The table covers 9 crystals of space group Cmcm that contain boron. Its columns give the lattice parameter a and density, as calculated with PBE in the unnamed code. The mean atomic mass depends only on the formula. The calculations do not affect it.

| crystal | a (Å) | mean atomic mass (u) | density (g/cm³) |
|---|---|---|---|
| MnB | 2.9615 | 33 | 6.57 |
| Fe2NiB3 | 2.8655 | 34 | 7.07 |
| NiB | 2.9479 | 35 | 7.13 |
| CoNi2B3 | 2.9266 | 35 | 7.24 |
| CoB | 2.8607 | 35 | 7.42 |
| Mo3B | 3.1452 | 75 | 9.35 |
| Fe2WB3 | 3.1126 | 55 | 10.27 |
| AlWB | 3.2207 | 74 | 10.46 |
| GaWB | 3.2448 | 88 | 12.35 |

The lattice parameter a ranges from 2.8607 Å for CoB to 3.2448 Å for GaWB. The mean atomic mass and the lattice parameter a tend to rise together. A higher mean atomic mass usually goes with a larger lattice parameter a. CoB goes against this tendency when set beside MnB. Its mean atomic mass is higher (35 u against 33 u). Its lattice parameter a is smaller (2.8607 Å against 2.9615 Å). The table holds 3 crystals that contain tungsten. The mean lattice parameter a is 3.1927 Å for these and 2.9512 Å for the rest.